For 12 crystals that contain zinc, we calculated minimum optical phonon frequency, elastic constant C33 and maximum zone-centre phonon frequency without LO shift with Stillinger-Weber, using LAMMPS. The results are given in the following table.

| crystal | structure | min. optical phonon at Γ (cm⁻¹) | C33 (GPa) | max. phonon at Γ, no LO shift (cm⁻¹) |
|---|---|---|---|---|
| Zn4Te3Se | I-42m | 89.3 | 92 | 305.2 |
| ZnS | wurtzite | 85.1 | 112 | 473.8 |
| Zn5Te4Se | I-4 | 82.5 | 86 | 304.0 |
| Zn4TeSe3 | R3m | 48.8 | 104 | 327.1 |
| Zn2Cd3SeS4 | R3m | 48.6 | 129 | 442.9 |
| Zn6TeSe2S3 | P3m1 | 39.9 | 135 | 449.6 |
| Zn5Te4S | R3m | 36.9 | 101 | 398.9 |
| Zn3Te2Se | P6_3mc | 32.3 | 107 | 309.5 |
| ZnCd2HgTe4 | P3m1 | 31.0 | 71 | 261.7 |
| Zn6Cd2Se3S5 | P3m1 | 30.1 | 134 | 453.7 |
| Zn7CdTe2S6 | P3m1 | 30.0 | 132 | 446.3 |
| Zn2Hg4Te3S3 | P3m1 | 21.8 | 97 | 431.1 |

There is a general tendency for the maximum zone-centre phonon frequency without LO shift to be higher in crystals whose elastic constant C33 is higher. An exception is found in Zn3Te2Se and Zn2Hg4Te3S3. The elastic constant C33 is 107 GPa for Zn3Te2Se and 97 GPa for Zn2Hg4Te3S3, so Zn3Te2Se has the higher elastic constant C33, while its maximum zone-centre phonon frequency without LO shift, 309.5 cm⁻¹, is lower than that of Zn2Hg4Te3S3, 431.1 cm⁻¹. The elastic constant C33 ranges from 71 GPa for ZnCd2HgTe4 to 135 GPa for Zn6TeSe2S3. Calculations of this kind do not show whether all of these crystals can be made, and some of them exist only on paper.